6 crystals that contain arsenic were calculated with r2SCAN in GPAW. The table gives their Poisson's ratio, Debye temperature and band gap. The mean atomic mass is not a calculated result. It follows from the formula.

| crystal | Poisson's ratio | elastic Debye temperature (K) | band gap (eV) | mean atomic mass (u) |
|---|---|---|---|---|
| PdAs2 (Pa-3) | 0.277 | 359 | 0.00 | 85 |
| Al2AsP (P-6m2) | 0.331 | 411 | 0.00 | 40 |
| In2CdSnAs4 (I-42m) | 0.293 | 242 | 0.00 | 95 |
| In4AsP3 (Pm) | 0.288 | 287 | 0.81 | 78 |
| Cs2AgAsBr6 (Fm-3m) | 0.309 | 166 | 0.99 | 93 |
| ZnAlAsS (R3m) | 0.271 | 385 | 1.81 | 50 |

The Debye temperature is highest for Al2AsP at 411 K and lowest for Cs2AgAsBr6 at 166 K. Where the mean atomic mass is higher, the Debye temperature is usually lower. Counterexample: PdAs2, mean atomic mass 85 u, Debye temperature 359 K, against In4AsP3, mean atomic mass 78 u, Debye temperature 287 K. The mean atomic mass is higher for PdAs2, the Debye temperature higher.